## Crystals that contain chromium: formation energy, density of states near the Fermi level, mean nearest-neighbour distance and net spin moment per atom

The table lists the formation energy, density of states near the Fermi level, mean nearest-neighbour distance and net spin moment per atom of 14 crystals that contain chromium. All values were calculated with PBEsol in VASP.

| crystal | formation energy (eV/atom) | DOS within 0.2 eV of the Fermi level (states/eV per atom) | mean nearest-neighbour distance (Å) | net moment per atom (μB) |
|---|---|---|---|---|
| CrCoTe2 (P-3m1) | -0.019 | 0.69 | 2.67 | 1.18 |
| Cs2CrS2 (Ibam) | -0.838 | 0.52 | 2.83 | 0.80 |
| TiCrN2 (P4/mmm) | -1.258 | 0.39 | 2.07 | 0.59 |
| Mn8Cr (I4/mmm) | 0.071 | 1.80 | 2.38 | 0.56 |
| NbCrMoN3 (Imm2) | -0.726 | 0.46 | 2.07 | 0.45 |
| CrNiAs2 (P-3m1) | -0.220 | 0.78 | 2.42 | 0.42 |
| TaCrC2 (R-3m) | -0.245 | 0.55 | 2.12 | 0.40 |
| TiTa2Cr2C5 (I4/mmm) | -0.345 | 0.54 | 2.07 | 0.34 |
| CrNi5 (Cmmm) | -0.006 | 1.48 | 2.43 | 0.25 |
| Ti3CrC2N2 (Cmmm) | -1.142 | 0.25 | 2.09 | 0.23 |
| Hf2Nb2CrN5 (R3m) | -1.395 | 0.33 | 2.16 | 0.20 |
| HfTiCr2N2 (Pm) | -0.945 | 0.69 | 2.00 | 0.16 |
| Ca2CrNiO6 (P4/mmm) | -2.096 | 0.45 | 1.97 | 0.08 |
| MnCrB8 (P2/m) | -0.344 | 0.21 | 1.78 | 0.06 |

In most cases, a higher formation energy comes with a higher density of states near the Fermi level. An exception is MnCrB8. Its formation energy of -0.344 eV/atom is higher than the -0.945 eV/atom of HfTiCr2N2. Its density of states near the Fermi level of 0.21 states/eV per atom is lower than the 0.69 states/eV per atom of HfTiCr2N2. Whether every crystal here can be made is not shown by these calculations. Some have only been described on paper.